Values of minimum optical phonon frequency, maximum zone-centre phonon frequency without LO shift, elastic constant C13 and elastic constant C33 are given for 12 crystals of space group P4mm. All were calculated with SevenNet-l3i5+D3(BJ) in SevenNet.

```
crystal    min. optical phonon at Γ (cm⁻¹)  max. phonon at Γ, no LO shift (cm⁻¹)  C13 (GPa)  C33 (GPa)
Li2TaNbO6                               52                                   932         86     160.42
TiSnO3                                  64                                   795         43      65.23
ScAl2GaN4                              142                                   784        167     371.99
NaTi2BiO6                               74                                   774         69      52.65
HfTiPb2O6                               39                                   761         86     138.60
MgGeO3                                  55                                   758         43     155.57
RbNaHI                                  32                                   669          3      23.26
LuScBr2O2                               44                                   569         17      38.51
AgSbO2                                  82                                   530         43      91.13
LuScI2O2                                18                                   527          9      35.91
Ba2SnPbF8                               27                                   433         19      19.60
AgBiO2                                  90                                   390         36      40.68
```

Of all entries, ScAl2GaN4 has the highest elastic constant C33, 371.99 GPa, and Ba2SnPbF8 the lowest elastic constant C33, 19.60 GPa. Crystals with a higher elastic constant C13 tend to have a higher elastic constant C33. An exception is NaTi2BiO6: its elastic constant C13 is higher than that of MgGeO3 (69 GPa against 43 GPa), but its elastic constant C33 is lower (52.65 GPa against 155.57 GPa). The calculations say nothing about whether all of these crystals can be prepared. Some are purely hypothetical.